Calculated substitution energy and maximum gap near the Fermi level for chlorine-doped crystals

For 8 chlorine-doped crystals, substitution energy and maximum gap near the Fermi level were calculated with PBE+D3(BJ), using GPAW 26.7.0. The results are collected below.

\begin{tabular}{lrrrr}
\hline
crystal & crystal structure & defect & substitution energy (eV) & max. gap near the Fermi level (eV) \\
\hline
GaSe & R3m & Cl-doped, −1\% biaxial strain in the (0001) plane, cell of 28 atoms & 0.845 & 1.0 \\
WMoS4 & P-6m2 & Cl-doped, cell of 24 atoms & 1.571 & 0.6 \\
MoSe2 & P6\_3/mmc & Cl-doped, cell of 24 atoms & 0.690 & 0.6 \\
WS2 & P6\_3/mmc & Cl-doped, +2\% biaxial strain in the (0001) plane, cell of 24 atoms & 1.642 & 0.5 \\
ZrHf3Se3S5 & Pm & Cl-doped, cell of 24 atoms & -0.134 & 0.5 \\
HfSnSe4 & P-3m1 & Cl-doped, cell of 24 atoms & -0.555 & 0.4 \\
HfSe2 & CdI2 type & Cl-doped, −0.75\% biaxial strain in the (0001) plane, cell of 27 atoms & -0.654 & 0.3 \\
Sb4Te3Se3 & P-1 & Cl-doped, cell of 30 atoms & -0.314 & 0.2 \\
\hline
\end{tabular}

The largest maximum gap near the Fermi level belongs to Cl-doped GaSe with 1.0 eV, the smallest maximum gap near the Fermi level to Cl-doped Sb4Te3Se3 with 0.2 eV. For most crystals, the higher the substitution energy, the larger the maximum gap near the Fermi level. The trend does not always hold. Cl-doped WS2 has a higher substitution energy than Cl-doped GaSe (1.642 eV against 0.845 eV), yet its maximum gap near the Fermi level is smaller: 0.5 eV compared with 1.0 eV. All defects are treated as neutral. Their energies refer to exchange of atoms with the pure elements.